**Calculated maximum gap near the Fermi level, change in volume per atom and distance to the site's neighbours of point defects in crystals that contain silicon**

For 14 point defects in crystals that contain silicon, the table gives the maximum gap near the Fermi level, change in volume per atom and distance to the site's neighbours. The calculations used r2SCAN as implemented in the unnamed plane-wave code.

| crystal | crystal structure | defect | max. gap near the Fermi level (eV) | change in volume (%) | mean distance to neighbours (Å) |
|---|---|---|---|---|---|
| SiGe | P-6m2 | Ga-doped, cell of 72 atoms | 0.4 | 0.11 | 2.401 |
| ZnAg2SiTe4 | I-4 | 12.5% Sb | 0.3 | 1.28 | 2.865 |
| Mg2Si | antifluorite | Cu-doped, cell of 48 atoms | 0.4 | -1.07 | 2.676 |
| MgGa2SiN4 | I-42m | Ge-doped, cell of 40 atoms | 3.1 | 0.86 | 1.912 |
| Al2SiGeO7 | Cm | Fe-doped, cell of 44 atoms | 0.9 | 1.25 | 1.754 |
| Sr3Si2Sb4 | C2/c | S-doped, cell of 36 atoms | 0.8 | -1.78 | 2.229 |
| Si3Ge | P2/m | Al-doped, cell of 32 atoms | 0.5 | 0.81 | 2.436 |
| CuAgHgSiSe4 | I-4 | Zn-doped, cell of 32 atoms | 0.3 | -1.49 | 2.549 |
| ZnCu2SiSe4 | Pmn2_1 | Sb-doped, cell of 32 atoms | 0.6 | 3.05 | 2.657 |
| ZnSiP2 | I-42d | Sn-doped, cell of 32 atoms | 1.6 | 2.30 | 2.473 |
| CdCu2SiTe4 | I-42m | As-doped, cell of 32 atoms | 0.7 | -1.56 | 2.419 |
| SiC | zinc blende | O-doped, cell of 54 atoms | 1.6 | -0.16 | 2.010 |
| Y2Si2O7 | C2/m | 12.5% Ga | 4.7 | 1.57 | 1.815 |
| Sr3SiO | Imma | Sn-doped, cell of 40 atoms | 0.4 | 0.85 | 3.619 |

The distance to the site's neighbours is largest for Sn-doped Sr3SiO and smallest for Fe-doped Al2SiGeO7. There is a tendency for the distance to the site's neighbours to decrease as the maximum gap near the Fermi level increases. Sb-doped ZnCu2SiSe4 and Ga-doped SiGe go against this tendency. The maximum gap near the Fermi level of Sb-doped ZnCu2SiSe4 is larger (0.6 eV against 0.4 eV), yet its distance to the site's neighbours is larger (2.657 Å against 2.401 Å).